Computed outward shift of the neighbours and density of states near the Fermi level of titanium vacancies

For 16 titanium vacancies, the table gives the outward shift of the neighbours and density of states near the Fermi level as calculated with PBE. The calculations were run in GPAW.

| crystal | crystal structure | defect | mean outward shift of neighbours (Å) | DOS within 0.4 eV of the Fermi level (states/eV per atom) |
|---|---|---|---|---|
| ZrTiSi4 | Amm2 | Ti vacancy, cell of 29 atoms | -0.093 | 0.26 |
| Hf2TiC3 | P-3m1 | Ti vacancy, cell of 23 atoms | 0.086 | 0.29 |
| HfTi2C3 | P-3m1 | Ti vacancy, cell of 23 atoms | 0.073 | 0.29 |
| TiTaSi4 | P2_1/m | Ti vacancy, cell of 23 atoms | -0.096 | 0.31 |
| TiTaAl6 | P4/mmm | Ti vacancy, cell of 31 atoms | -0.012 | 0.32 |
| Hf2Ti3NbC6 | C2/m | Ti vacancy (site 2 of 2), cell of 23 atoms | 0.055 | 0.32 |
| TiNb3Al2C2 | P3m1 | Ti vacancy, cell of 31 atoms | 0.075 | 0.39 |
| Ti2SnC | P6_3/mmc | Ti vacancy, cell of 31 atoms | 0.090 | 0.41 |
| TiWC | P3m1 | Ti vacancy, cell of 26 atoms | 0.070 | 0.53 |
| Ti4H5 | P-42m | Ti vacancy, cell of 35 atoms | -0.129 | 0.54 |
| Ti4InSbC2 | P-6m2 | Ti vacancy (site 2 of 2), cell of 31 atoms | 0.090 | 0.55 |
| TiSi | Cmmm | Ti vacancy, cell of 31 atoms | -0.062 | 0.67 |
| Ti2SiGe | Pmmm | Ti vacancy (site 1 of 2), cell of 31 atoms | -0.059 | 0.70 |
| TiTaRe2 | Heusler | Ti vacancy, cell of 31 atoms | -0.004 | 0.72 |
| Ti5Ge3 | P6_3/mcm | Ti vacancy (8-fold site), cell of 31 atoms | -0.065 | 0.81 |
| TiAl | P4/mmm | Ti vacancy, cell of 31 atoms | -0.021 | 0.91 |

Comparing the outward shift of the neighbours with the density of states near the Fermi level, there is no clear relation between them for this set of crystals. For the 3 crystals that contain hafnium, the average density of states near the Fermi level is 0.30 states/eV per atom. For all the others it is 0.55 states/eV per atom. The Ti vacancy in TiAl has the highest density of states near the Fermi level in the table, 0.91 states/eV per atom, and the Ti vacancy in ZrTiSi4 the lowest, 0.26 states/eV per atom.